Films that contain germanium: surface energy and work function

I calculated the surface energy and work function for 12 films that contain germanium with PBE, using GPAW, and list the results below.

| crystal | crystal structure | film | surface energy (J/m²) | work function (eV) |
|---|---|---|---|---|
| Ti3Pt3SiGe2(11-20) | P3m1 | 4.2 Å | 1.78 | 4.053 |
| TiNbGe4(010) | Amm2 | 5.6 Å | 1.45 | 4.445 |
| Ru2SiGe(001) | P2_1 | 9.6 Å | 2.09 | 4.522 |
| W3Si4Ge2(010) | C2/m | 6.9 Å | 2.01 | 4.334 |
| Ni2Ge(10-10) | P6_3/mmc | 10.5 Å | 1.54 | 4.765 |
| Ge3C(11-20) | P-6m2 | 5.5 Å | 0.17 | 4.484 |
| Si3Ge2C(100) | I-4m2 | 5.5 Å | 0.95 | 4.931 |
| TiAgGe(10-10) | P-62m | 17.5 Å | 1.27 | 3.867 |
| PdGe(010) | Pnma | 3.6 Å | 0.88 | 4.738 |
| NbIrGe(001) | Pnma | 3.7 Å | 1.94 | 4.203 |
| Ge2Sn3(100) | P4/mbm | 12.0 Å | 0.32 | 4.101 |
| LaMnFeGe2(100) | I-4m2 | 6.2 Å | 1.42 | 3.666 |

Si3Ge2C(100) has the largest work function in the table, at 4.931 eV, and LaMnFeGe2(100) the smallest, at 3.666 eV. Sorting by work function does not bring the surface energy into any clear order. Ru2SiGe(001) and Ge3C(11-20) have nearly the same work function (4.522 eV and 4.484 eV) but clearly different surface energy (2.09 J/m² and 0.17 J/m²).